# Crystals of space group I-4m2: maximum zone-centre phonon frequency without LO shift, band gap and minimum optical phonon frequency

This table gives calculated values of the maximum zone-centre phonon frequency without LO shift, band gap and minimum optical phonon frequency for 8 crystals of space group I-4m2, obtained with PBEsol in GPAW 26.7.0. The mean atomic mass follows from the formula of each crystal and therefore does not depend on the calculations.

\begin{tabular}{lrrrr}
\hline
crystal & mean atomic mass (u) & max. phonon at Γ, no LO shift (cm⁻¹) & band gap (eV) & min. optical phonon at Γ (cm⁻¹) \\
\hline
ZrHfO4 & 56 & 638 & 4.024 & 127 \\
ZrHfS4 & 66 & 330 & 0.222 & 30 \\
Zn3SeS2 & 57 & 321 & 1.703 & 71 \\
TaAlGa2 & 87 & 300 & 0.000 & 102 \\
Zn3Se2S & 64 & 297 & 1.452 & 65 \\
GeSn & 96 & 240 & 0.000 & 39 \\
Cd2PbSe3 & 111 & 179 & 0.874 & 19 \\
SnBi & 164 & 91 & 0.000 & 42 \\
\hline
\end{tabular}

Compare ZrHfO4 and Zn3SeS2. Their mean atomic masses, 56 u and 57 u, are close, while their band gaps, 4.024 eV and 1.703 eV, differ markedly. As a rule, a higher mean atomic mass goes with a smaller band gap, though not in every case. Cd2PbSe3 and TaAlGa2 run against this tendency. Although the mean atomic mass of Cd2PbSe3 is higher, 111 u as against 87 u, its band gap (0.874 eV) is larger than that of TaAlGa2 (0.000 eV).